## A table of ionisation energy, band gap and electron affinity for films that contain arsenic

Here we look at 7 films that contain arsenic. For each one, the table gives the ionisation energy, band gap and electron affinity as calculated with vdW-DF-C09 using SIESTA 5.4.2. For the geometry, the structures were taken as relaxed earlier with PBE.

```
crystal           crystal structure                     film  ionisation energy (eV)  band gap (eV)  electron affinity (eV)
Al3AsP2(100)                  I-4m2                    3.9 Å                    5.74           2.09                    3.65
Al2AsP(11-20)                  P3m1                   11.9 Å                    5.42           1.62                    3.79
B7As2P5(110)                      –  11 Å, As at the surface                    5.34           0.41                    4.92
AlAs(110)               zinc blende                   12.2 Å                    5.29           1.05                    4.24
Al2Ga3As5(11-20)                R3m                    8.1 Å                    5.11           1.15                    3.97
AlGa2As3(100)                  Imm2                   10.2 Å                    5.04           0.88                    4.16
AlInSbAs(11-20)                P3m1                   10.9 Å                    4.95           0.83                    4.12
```

Next, compare band gap and electron affinity. In this table, a larger band gap usually goes along with a smaller electron affinity. Looking closely, AlAs(110) and AlInSbAs(11-20) do not fit the pattern. The band gap is 1.05 eV for AlAs(110) and 0.83 eV for AlInSbAs(11-20), while the electron affinity is 4.24 eV for AlAs(110) and 4.12 eV for AlInSbAs(11-20), so the electron affinity of AlAs(110) is larger. A quick scan shows that the band gap ranges from 0.41 eV for B7As2P5(110) up to 2.09 eV for Al3AsP2(100).